# Density, mean nearest-neighbour distance and formation energy of crystals of space group P3m1 that contain arsenic from calculation

The table lists the density, mean nearest-neighbour distance and formation energy of 15 crystals of space group P3m1 that contain arsenic, calculated with PET-OMat-S in UPET. The mean atomic mass is not a calculated result but follows directly from the chemical formula.

\begin{tabular}{lrrrr}
\hline
crystal & density (g/cm³) & mean atomic mass (u) & mean nearest-neighbour distance (Å) & formation energy (eV/atom) \\
\hline
B3AsP2 & 3.8 & 28.2 & 1.98 & -0.26 \\
Ga3AsN4 & 5.5 & 42.5 & 1.97 & -0.09 \\
InB2As2P & 5.0 & 52.9 & 2.14 & 0.03 \\
AlGa5As2P4 & 4.1 & 54.1 & 2.38 & -0.26 \\
Al3SbAs2 & 3.8 & 58.8 & 2.52 & -0.34 \\
Ti4MoAs4C & 6.4 & 59.9 & 2.49 & -0.54 \\
Cs3SbAsCl9 & 3.1 & 65.3 & 2.80 & -1.57 \\
Al5GaSb3As3 & 4.1 & 66.2 & 2.55 & -0.26 \\
Mg4ZnHgAs4 & 5.1 & 66.3 & 2.70 & -0.38 \\
AlGaSbAs & 4.5 & 73.3 & 2.56 & -0.24 \\
Al2InSbAs2 & 4.4 & 73.4 & 2.54 & -0.28 \\
GaIn2As2N & 5.6 & 77.2 & 2.32 & -0.06 \\
ScIn4SbAs5N & 5.0 & 84.6 & 2.56 & -0.09 \\
Ga2In2SbAs3 & 5.2 & 89.5 & 2.61 & -0.18 \\
Ga3InSb3As & 5.3 & 95.5 & 2.65 & -0.13 \\
\hline
\end{tabular}

A larger mean nearest-neighbour distance is, in most cases, accompanied by a higher mean atomic mass. Cs3SbAsCl9 departs from this trend. Its mean nearest-neighbour distance is larger than that of GaIn2As2N (2.80 Å against 2.32 Å), yet its mean atomic mass is lower (65.3 u against 77.2 u). Cs3SbAsCl9 has the largest mean nearest-neighbour distance in the table, and Ga3AsN4 has the smallest mean nearest-neighbour distance.